Listed here are 10 crystals of space group P3m1 with their density, mean nearest-neighbour distance and band gap. These are calculated values, obtained with WC in GPAW, not measurements. The mean atomic mass needs no calculation of this kind, since it is fixed by the formula of each crystal.

```
crystal     mean atomic mass (u)  density (g/cm³)  mean nearest-neighbour distance (Å)  band gap (eV)
Pb2TeSe                    155.2             6.70                               3.0051            0.8
InAu2Pd                    153.8            14.38                               2.7757            0.0
GaAlSb2                     85.1             4.90                               2.6527            0.2
Zn3CdSe2S2                  66.3             5.00                               2.3987            0.7
AlGa2SbP2                   58.4             4.20                               2.4163            0.0
Be3HgSe2S2                  56.2             5.15                               2.1831            1.3
Zn4SeS3                     54.6             4.55                               2.3313            1.5
CaBeSeS                     40.0             2.94                               2.3467            1.6
InBN2                       38.4             6.15                               1.7010            0.8
Al2GaP3                     36.1             2.92                               2.3686            1.4
```

Broadly, the mean atomic mass follows the mean nearest-neighbour distance: a larger mean nearest-neighbour distance mostly goes with a higher mean atomic mass. Al2GaP3 and Be3HgSe2S2 show an exception. The mean nearest-neighbour distance is larger for Al2GaP3 (2.3686 Å, against 2.1831 Å for Be3HgSe2S2), yet the mean atomic mass of Al2GaP3 is lower: 36.1 u against 56.2 u. Among these crystals the mean nearest-neighbour distance is largest for Pb2TeSe and smallest for InBN2, with values of 3.0051 Å and 1.7010 Å. Calculated band gaps at the WC level are usually below the measured ones.